### Calculated density of states near the Fermi level and formation energy of crystals of two elements

We calculated the density of states near the Fermi level and formation energy of 10 crystals of two elements with PBEsol in GPAW and give the results in the table. The column for mean atomic mass is taken from the formula alone.

```
crystal    structure  DOS within 0.2 eV of the Fermi level (states/eV per atom)  formation energy (eV/atom)  mean atomic mass (u)
CuW             R-3m                                                      0.615                      0.4202                   124
WS3             Cmcm                                                      0.345                     -0.0561                    70
Cd5Sn            R32                                                      0.402                      0.0597                   113
TiZn         WC type                                                      0.625                     -0.0330                    57
TaBe2    cubic Laves                                                      0.662                     -0.1919                    66
Li2Ta           Cmmm                                                      0.533                      0.4525                    65
LiPb         WC type                                                      0.351                     -0.2466                   107
Cr3B4           Immm                                                      0.649                     -0.5074                    28
Ba3Sr       P6_3/mmc                                                      1.609                      0.0136                   125
SnPb            R-3m                                                      0.518                      0.0159                   163
```

The densities of states near the Fermi level do not follow the mean atomic masses in any clear way in these data. Compare CuW and Ba3Sr. Their mean atomic masses nearly match (124 u against 125 u), while their densities of states near the Fermi level are clearly apart (0.615 states/eV per atom against 1.609 states/eV per atom).